# Calculation record: band gap, layer spacing and interlayer binding energy of sheets that contain lead

The following table holds the band gap, layer spacing and interlayer binding energy of 6 sheets that contain lead. The values come from calculations in VASP with rev-vdW-DF2.

```
crystal                      form  band gap (eV)  layer spacing (Å)  binding energy of the two layers (J/m²)
PbCl2     turned 180°, Cl over Cl           2.97               6.75                                    0.081
PbBr2        parallel, Br over Pb           2.62               6.35                                    0.169
PbSb2Te4     parallel, Te over Te           0.60              15.09                                    0.183
HgPbTe2   turned 180°, Te over Te           0.30               9.34                                    0.155
PbSe      turned 180°, Pb over Pb           0.29               4.42                                    0.310
SrPbPI       parallel, Pb over Sr           0.00               8.53                                    0.254
```

In the table, the band gap of PbCl2 (2.97 eV) is the largest, and that of SrPbPI (0.00 eV) the smallest. Crystals with a larger band gap tend to have a lower interlayer binding energy. Compared with HgPbTe2, PbBr2 has a larger band gap (2.62 eV against 0.30 eV) but an interlayer binding energy that is higher (0.169 J/m² against 0.155 J/m²). This pair runs against the tendency.